### Crystals of space group R-3m, calculated maximum zone-centre phonon frequency without LO shift and minimum optical phonon frequency

For 14 crystals of space group R-3m, the table lists maximum zone-centre phonon frequency without LO shift and minimum optical phonon frequency as calculated at the PBE level in VASP 6.6.1.

```
crystal   max. phonon at Γ, no LO shift (cm⁻¹)  min. optical phonon at Γ (cm⁻¹)
AgBiS2                                     239                               59
ZrTaGe2                                    243                              120
AlAg                                       243                              122
As                                         243                              179
Sr2NCl                                     375                              102
NaBiO2                                     394                              −33
Y3In2N5                                    553                               66
SrZrN2                                     573                               63
Li7Ag2N3                                   683                             −136
LaTaO4                                     684                             −159
Li7Au2N3                                   745                             −174
LiAg3O2                                    767                               61
Li7Cu2N3                                   791                             −161
Ti2O3                                      871                               51
```

At the top end of maximum zone-centre phonon frequency without LO shift is Ti2O3 with 871 cm⁻¹. At the bottom end is AgBiS2 with 239 cm⁻¹. I see a general tendency for the minimum optical phonon frequency to decrease as the maximum zone-centre phonon frequency without LO shift increases. Sr2NCl goes against this. Its maximum zone-centre phonon frequency without LO shift is higher than that of AgBiS2 (375 cm⁻¹ against 239 cm⁻¹), yet its minimum optical phonon frequency is higher (102 cm⁻¹ against 59 cm⁻¹). There is a further exception in my results. For LiAg3O2 I obtain a maximum zone-centre phonon frequency without LO shift of 767 cm⁻¹ and a minimum optical phonon frequency of 61 cm⁻¹, whereas for NaBiO2 the values are 394 cm⁻¹ and −33 cm⁻¹. So LiAg3O2 has the higher maximum zone-centre phonon frequency without LO shift, yet its minimum optical phonon frequency is higher than that of NaBiO2. In the series Li7Cu2N3 791 cm⁻¹, Li7Ag2N3 683 cm⁻¹, Li7Au2N3 745 cm⁻¹, the maximum zone-centre phonon frequency without LO shift goes up at some steps and down at others.

In the phonon table, I list imaginary frequencies as negative numbers. Any negative entry means the structure is not stable in this form.